### A table of crystals that contain fluorine: effective hole mass and band gap

Using LDA in GPAW, we calculated the effective hole mass and band gap of 10 crystals that contain fluorine, and the results are collected in the table below. Each structure had first been relaxed with PBEsol, a separate method from that used for the calculations themselves. Mean atomic masses come straight from the formulae rather than from the calculations.

```
crystal     structure  mean atomic mass (u)  hole mass (mₑ)  band gap (eV)
SrHF     half-Heusler                 35.88             5.0            4.2
ZnF2           P3_121                 34.46             2.8            3.6
CaHF     half-Heusler                 20.03             2.1            4.4
SrMgF4         P4/mmm                 31.32             2.0            5.5
CdF2           P3_121                 50.14             1.6            2.0
PbF2             Pnma                 81.73             1.6            4.1
MgHF     half-Heusler                 14.77             0.8            3.9
BaCuSeF        P4/nmm                 74.71             0.6            1.3
BaCuTeF        P4/nmm                 86.87             0.5            0.9
BaCdAsF        P4/nmm                 85.92             0.3            0.8
```

Of all the crystals here, SrHF has the largest effective hole mass, at 5.0 mₑ, and BaCdAsF the smallest effective hole mass, at 0.3 mₑ. A larger band gap tends to go with a larger effective hole mass in this table. One pair that breaks the pattern is SrMgF4 and SrHF. Although SrMgF4 has a larger band gap (5.5 eV, compared with 4.2 eV for SrHF), its effective hole mass is smaller (2.0 mₑ, compared with 5.0 mₑ). PbF2 and ZnF2 break the pattern too: PbF2 has the larger band gap (4.1 eV against 3.6 eV), yet its effective hole mass, at 1.6 mₑ, is smaller than that of ZnF2 (2.8 mₑ). The series MgHF 0.8 mₑ, CaHF 2.1 mₑ, SrHF 5.0 mₑ shows the effective hole mass increasing steadily as one element is swapped for the next one down its group. Whether all of these crystals can be made is a question that calculations of this sort leave open. Some have never existed outside a computer.